Elastic constant C12, volume per atom, elastic constant C11 and density of crystals of space group P3m1

The table below holds elastic constant C12, volume per atom, elastic constant C11 and density for 14 crystals of space group P3m1. All values were calculated with PET-OMat-S using UPET.

| crystal | C12 (GPa) | volume per atom (Å³) | C11 (GPa) | density (g/cm³) |
|---|---|---|---|---|
| GeSn | 27.15 | 30.19 | 74 | 5.262 |
| LiAgCl2 | 18.46 | 24.30 | 27 | 3.173 |
| Zn4Hg2SeS5 | 42.81 | 22.85 | 86 | 5.461 |
| Mg5Zn3SeS7 | 44.88 | 22.44 | 88 | 2.872 |
| NiRhBiAs | 94.85 | 18.15 | 141 | 10.191 |
| TiTaMoP3 | 94.44 | 15.22 | 252 | 7.595 |
| NiAuPd2 | 143.57 | 15.01 | 217 | 12.961 |
| CuPtIr | 169.53 | 14.13 | 408 | 17.660 |
| Ta3MoN2 | 164.45 | 13.26 | 355 | 13.913 |
| NiCuRh | 128.42 | 12.47 | 323 | 9.992 |
| WMoSi2C4 | 120.50 | 11.66 | 335 | 6.834 |
| AlBPN | 71.11 | 11.65 | 334 | 2.950 |
| Co10NiAg | 135.39 | 11.46 | 300 | 9.125 |
| ZrVN2 | 145.38 | 10.51 | 359 | 6.722 |

Crystals with a higher elastic constant C11 mostly have a higher elastic constant C12 as well. Counterexample: elastic constant C11 of AlBPN is higher than that of NiAuPd2 (334 GPa, 217 GPa), yet the elastic constant C12 of AlBPN is lower (71.11 GPa, 143.57 GPa). The highest elastic constant C11 belongs to CuPtIr (408 GPa) and the lowest to LiAgCl2 (27 GPa). 3 crystals contain nitrogen. Their mean elastic constant C11 is 349 GPa, against 205 GPa for the rest.